# Results for crystals that contain tungsten: Fermi velocities

For 6 crystals that contain tungsten, the Fermi velocities were calculated with HSE06 in the unnamed code. The results are given below. The calculations use geometries relaxed earlier with r2SCAN. The column for mean atomic mass is derived from the formula of each crystal and involves no calculation.

```
crystal,structure,mean atomic mass (u),mean Fermi velocity (×10⁵ m/s)
CuW,P4/mmm,124,5.9
TiNbAlW,P4mm,88,3.0
TiAlWMo,P4mm,89,3.9
RhW,P4/mmm,143,9.5
TiTaAlW,P4mm,110,3.5
RhIrWMo,Pmmm,144,8.8
```

Crystals with a higher mean atomic mass tend to have a higher Fermi velocity as well, though not without exception. The tendency does not hold for TiTaAlW and TiAlWMo. Although TiTaAlW has a higher mean atomic mass (110 u against 89 u), its Fermi velocity is lower (3.5 ×10⁵ m/s against 3.9 ×10⁵ m/s). At 9.5 ×10⁵ m/s, the Fermi velocity of RhW is the highest in the set. The Fermi velocity of TiNbAlW, 3.0 ×10⁵ m/s, is the lowest. Of the crystals listed, 3 contain titanium. Their mean Fermi velocity is 3.5 ×10⁵ m/s, while the others average 8.1 ×10⁵ m/s. Calculations of this kind do not show whether all of these crystals can be made. Some of them exist only on paper.